### Table of minimum direct gaps for crystals of space group P-3m1

The table lists minimum direct gaps for 14 crystals of space group P-3m1, calculated at the mBJ level with VASP 6.6.1. Structures used here come from an earlier relaxation with PBEsol. Mean atomic masses are taken from the formulas, not from the calculations.

| crystal | minimum direct gap (eV) | mean atomic mass (u) |
|---|---|---|
| AlGaCu2O4 | 2.962 | 35.97 |
| Rb2LiRhF6 | 4.224 | 39.48 |
| ScGa2InO6 | 4.381 | 39.52 |
| AlInCu2O4 | 2.137 | 41.61 |
| GaInCu2O4 | 1.912 | 46.95 |
| Sr3SO2 | 4.176 | 54.49 |
| K2PtC2 | 1.483 | 59.46 |
| Sr3SeO2 | 3.521 | 62.30 |
| YIn2BiO6 | 3.522 | 62.35 |
| BaMg2As2 | 2.316 | 67.16 |
| Sr3TeO2 | 1.816 | 70.41 |
| Rb2PtC2 | 1.588 | 78.01 |
| Cs2PtC2 | 1.466 | 96.98 |
| SnPb2S3 | 0.564 | 104.88 |

- ScGa2InO6 has the largest minimum direct gap in the table (4.381 eV), and SnPb2S3 has the smallest minimum direct gap (0.564 eV).
- In general, the minimum direct gap is smaller where the mean atomic mass is higher.
- The tendency does not hold for YIn2BiO6 and AlInCu2O4. With a higher mean atomic mass (62.35 u against 41.61 u), YIn2BiO6 still has a larger minimum direct gap (3.522 eV against 2.137 eV).
- The same deviation occurs for Sr3SO2 and AlGaCu2O4. With a mean atomic mass of 54.49 u against 35.97 u, Sr3SO2 has the higher mean atomic mass, while its minimum direct gap (4.176 eV) is larger than that of AlGaCu2O4 (2.962 eV).
- The mean minimum direct gap is 1.512 eV for the 3 crystals that contain carbon and 2.866 eV for all others.